## Results for crystals of the CsCl type: density and basal-plane product of resistivity and mean free path

Runs with PBE in VASP give the density and basal-plane product of resistivity and mean free path of 9 crystals of the CsCl type shown below.

| crystal | density (g/cm³) | basal-plane product of resistivity and mean free path (×10⁻¹⁶ Ω m²) |
|---|---|---|
| AuMo | 14.4 | 5.1 |
| AlRu | 7.8 | 5.8 |
| AlNi | 5.9 | 7.3 |
| FeCo | 8.3 | 7.7 |
| MgAg | 5.9 | 9.2 |
| CaAg | 4.8 | 9.4 |
| LiAg | 6.0 | 10.1 |
| AlCo | 6.2 | 17.0 |
| AlIr | 13.3 | 23.2 |

No clear trend links basal-plane product of resistivity and mean free path to density in this table.

Densities from PBE tend to be slightly low, because the method usually gives slightly larger volumes than measured.